**Comparing crystals of three elements by band gap and effective electron mass**

This page gives calculated band gap and effective electron mass for 6 crystals of three elements. The calculations were done in ABINIT at the LDA level. The structures used here come from an earlier relaxation with PBEsol. The mean atomic mass in the table comes straight from the formula, not from the calculations.

```
crystal	mean atomic mass (u)	band gap (eV)	electron mass (mₑ)
LiNbCl6 (R-3)	39.1	2.0	1.4
BaZrO3 (cubic perovskite)	55.3	3.1	0.5
Ba4S3O (Pm-3m)	82.7	1.4	0.4
ZrSi5C6 (P3m1)	25.3	0.7	0.3
WTeO6 (P4/mmm)	50.9	0.4	0.3
InBN2 (P-4m2)	38.4	0.9	0.2
```

The band gap ranges from 0.4 eV for WTeO6 up to 3.1 eV for BaZrO3. On the whole, the band gap and the effective electron mass go up together: a larger band gap tends to come with a larger effective electron mass. InBN2 and WTeO6 do not follow this. The band gap of InBN2 is larger (0.9 eV versus 0.4 eV), but its effective electron mass of 0.2 mₑ is smaller than the 0.3 mₑ of WTeO6.